### Point defects in crystals that contain sulfur: change in volume per atom, density of states near the Fermi level and distance to the site's neighbours

For 13 point defects in crystals that contain sulfur, we calculated change in volume per atom, density of states near the Fermi level and distance to the site's neighbours with PBEsol in VASP. The results are in the table.

```
crystal    crystal structure                      defect  change in volume (%)  DOS within 0.4 eV of the Fermi level (states/eV per atom)  mean distance to neighbours (Å)
Al3S4                  Fd-3m  Pb-doped, cell of 28 atoms                  4.72                                                      0.213                             2.77
Cd3Se2S                P-3m1  Sb-doped, cell of 24 atoms                  2.83                                                      0.257                             2.87
Al2CuS2O2               Imma  As-doped, cell of 28 atoms                  1.14                                                      0.260                             2.44
PtTeS                   P3m1  Sb-doped, cell of 27 atoms                 -0.28                                                      0.262                             2.66
Zr2CS               P6_3/mmc                      25% Cl                  0.94                                                      0.303                             2.80
NaCu4S4                P-3m1                    6.25% Cl                  1.22                                                      0.359                             2.50
ScVSi2S2                P4mm  In-doped, cell of 24 atoms                  3.26                                                      0.471                             2.70
BaNiS2                P4/nmm                    12.5% Al                  1.71                                                      0.502                             2.35
Rh3Pb2S2                R-3m  Cl-doped, cell of 28 atoms                  0.70                                                      0.510                             2.43
Ta3MoS6                   R3                     16.7% W                 -1.10                                                      0.520                             2.43
LiCo2S2O2                 Cm                       25% P                  8.24                                                      0.530                             2.24
Ti2CuS4               spinel  Al-doped, cell of 28 atoms                  1.10                                                      0.542                             2.25
Co3S4                  Fd-3m                    8.33% Ni                  0.35                                                      0.574                             2.13
```

In most cases, the crystal with the higher density of states near the Fermi level has the smaller distance to the site's neighbours. The trend fails for In-doped ScVSi2S2 and As-doped Al2CuS2O2. In-doped ScVSi2S2 has the higher density of states near the Fermi level of the two, 0.471 states/eV per atom against 0.260 states/eV per atom. Still, its distance to the site's neighbours is larger, at 2.70 Å against 2.44 Å. The highest density of states near the Fermi level is found for Co3S4 with 8.33% Ni (0.574 states/eV per atom), the lowest density of states near the Fermi level for Pb-doped Al3S4 (0.213 states/eV per atom).